## Computed values: elastic constant C33, longitudinal speed of sound and minimum optical phonon frequency of crystals of four elements

The table covers 10 crystals of four elements. Its columns give the elastic constant C33, longitudinal speed of sound and minimum optical phonon frequency, computed with SevenNet-l3i5+D3(BJ) in SevenNet 0.13.0.

| crystal | structure | C33 (GPa) | longitudinal speed of sound (km/s) | min. optical phonon at Γ (cm⁻¹) |
|---|---|---|---|---|
| ZnCd3Te2Se2 | P3m1 | 76.36 | 3.32 | 23.75 |
| Zn5TeSe2S2 | I-4m2 | 88.65 | 4.41 | 39.83 |
| ZnHgSeS | R3m | 104.61 | 3.39 | 32.96 |
| LuAlGa2S6 | R3 | 128.30 | 5.16 | 68.53 |
| Y2ScInO6 | R3 | 172.28 | 6.54 | 146.66 |
| YSc2AlO6 | P-6m2 | 232.10 | 7.63 | -152.07 |
| MgScGaO4 | R3m | 234.92 | 7.53 | 117.20 |
| Al2GaInO6 | R3 | 322.08 | 7.73 | 164.36 |
| RbNaTa2O6 | P4/mmm | 432.64 | 6.73 | -53.53 |
| ScAlCu2O4 | P-3m1 | 500.41 | 6.80 | 56.55 |

The highest elastic constant C33 belongs to ScAlCu2O4, with 500.41 GPa. The lowest elastic constant C33 belongs to ZnCd3Te2Se2, with 76.36 GPa. Crystals with a higher longitudinal speed of sound tend to have a higher elastic constant C33 as well. The rule is not strict. YSc2AlO6 is an exception. Its longitudinal speed of sound is higher than that of RbNaTa2O6 (7.63 km/s against 6.73 km/s). Yet its elastic constant C33 is lower: 232.10 GPa against 432.64 GPa. Likewise, compare Al2GaInO6 with ScAlCu2O4. With 7.73 km/s, Al2GaInO6 has the higher longitudinal speed of sound, while ScAlCu2O4 has 6.80 km/s. Still, the elastic constant C33 of Al2GaInO6 is lower: 322.08 GPa, whereas ScAlCu2O4 has 500.41 GPa. Take the averages. The 6 crystals that contain oxygen come to 315.74 GPa in elastic constant C33, and the rest to 99.48 GPa. Read the minus signs with care. A negative entry here is an imaginary frequency, and it tells us that the structure is unstable as it stands.